Calculated lattice parameter a and longitudinal speed of sound of crystals of the CsCl type

The following table collects calculated values of the lattice parameter a and longitudinal speed of sound for 16 crystals of the CsCl type. Each value was obtained with r2SCAN, as implemented in the unnamed plane-wave code.

| crystal | a (Å) | longitudinal speed of sound (km/s) |
|---|---|---|
| FeCo | 2.84 | 6.51 |
| GaCo | 2.84 | 5.81 |
| CoGe | 2.90 | 4.99 |
| GaRu | 3.00 | 5.89 |
| FeMo | 3.02 | 5.70 |
| TiRu | 3.07 | 6.74 |
| FeSn | 3.09 | 4.78 |
| MnAu | 3.21 | 3.63 |
| MoSb | 3.30 | 5.42 |
| TaNb | 3.30 | 4.48 |
| MgAg | 3.30 | 4.29 |
| YCu | 3.46 | 4.52 |
| LiLu | 3.62 | 3.18 |
| LaAl | 3.81 | 4.34 |
| SrHg | 3.97 | 2.74 |
| CaLi | 4.00 | 4.80 |

The lattice parameter a and the longitudinal speed of sound tend to move in opposite directions. CaLi and MnAu run against this tendency. CaLi has the larger lattice parameter a (4.00 Å against 3.21 Å), yet its longitudinal speed of sound is higher (4.80 km/s against 3.63 km/s). TiRu and GaCo likewise do not follow the tendency. With 3.07 Å, TiRu has a larger lattice parameter a than GaCo, which reaches 2.84 Å. The longitudinal speed of sound of TiRu is nonetheless higher, at 6.74 km/s against 5.81 km/s.